### Table of crystals of space group Amm2 with their computed maximum zone-centre phonon frequency without LO shift and minimum optical phonon frequency

Each row is one of 9 crystals of space group Amm2, and the columns give the maximum zone-centre phonon frequency without LO shift and minimum optical phonon frequency. The numbers are calculated, using PET-OMat-S as implemented in UPET.

| crystal | max. phonon at Γ, no LO shift (cm⁻¹) | min. optical phonon at Γ (cm⁻¹) |
|---|---|---|
| VMoB2 | 708.4 | 241.96 |
| VMnAl2B2 | 890.8 | 217.87 |
| Mn3Pt2Re3 | 245.1 | 99.16 |
| ZrNbIr2 | 198.5 | 89.39 |
| Li3Mg3Ag2 | 361.7 | 62.31 |
| In4AsP3 | 303.3 | 45.46 |
| Si3Ge2PbC2 | 781.1 | 32.44 |
| Cd2Pb2TeSeS2 | 235.1 | 16.96 |
| Hf2NbGeO8 | 724.8 | −76.80 |

In this table there is no clear connection between the maximum zone-centre phonon frequency without LO shift and the minimum optical phonon frequency. If you scan the minimum optical phonon frequency column, the top value belongs to VMoB2 with 241.96 cm⁻¹ and the bottom value to Hf2NbGeO8 with −76.80 cm⁻¹.

Look at the signs first. Imaginary phonon frequencies get printed as negative numbers, so a minus sign in this table means the crystal isn't stable in this arrangement.